Results for crystals that contain zinc: density and band gap

The table lists the density and band gap of 8 crystals that contain zinc, calculated with PBE+D3(BJ) in VASP 6.6.1. Unlike the other columns, the mean atomic mass was derived from the chemical formula rather than from the calculations.

```
crystal   structure  density (g/cm³)  band gap (eV)  mean atomic mass (u)
ZnS       NiAs type             5.01          0.371                 48.72
ZnCdAsI         R3m             5.15          0.000                 94.90
Mg5ZnO6       P-4m2             2.69          2.452                 23.57
ZnSnPbS4        R3m             4.90          0.000                 74.22
ZnS       rock salt             5.07          0.000                 48.72
Mg3ZnO4        P3m1             3.52          2.147                 25.29
Mg3ZnO4        R-3m             4.45          3.324                 25.29
BaZn      CsCl type             5.18          0.000                101.36
```

Of the crystals in the table, BaZn had the highest density (5.18 g/cm³) and Mg5ZnO6 the lowest density (2.69 g/cm³). A tendency was seen for the density to be higher in crystals with a higher mean atomic mass. Compared with ZnS (rock salt), ZnSnPbS4 had a higher mean atomic mass (74.22 u against 48.72 u) but a lower density (4.90 g/cm³ against 5.07 g/cm³), contrary to the trend. Although the atoms of ZnSnPbS4 are heavier, it is the less dense of the two because they take up more room, with a volume per atom of 25.17 Å³ against 15.96 Å³ for ZnS (rock salt). Grouping the crystals showed that the 3 that contain oxygen had an average density of 3.55 g/cm³, while the remaining ones had an average of 5.06 g/cm³.